## Results for crystals of space group Imm2, formation energies

Here are the calculated formation energies for 7 crystals of space group Imm2, obtained with PBE+D3(BJ) in VASP 6.6.1. The mean atomic mass is not an output of the calculations but is fixed by the formula.

```
crystal,formation energy (eV/atom),mean atomic mass (u)
NbW3Se8,-0.624,106.3
B4PN3,-0.520,14.5
Li3AgAuH5,-0.156,33.1
Al4B4P5N3,-0.289,21.8
Al4AsPN2,0.304,30.2
Sc3B5N8,-0.670,18.8
VW3S8,-0.955,71.6
```

The formation energy is highest for Al4AsPN2 (0.304 eV/atom) and lowest for VW3S8 (-0.955 eV/atom). For this set, the formation energy and the mean atomic mass appear unrelated. The mean formation energy is -0.168 eV/atom for the 3 crystals that contain phosphorus and -0.601 eV/atom for the remainder.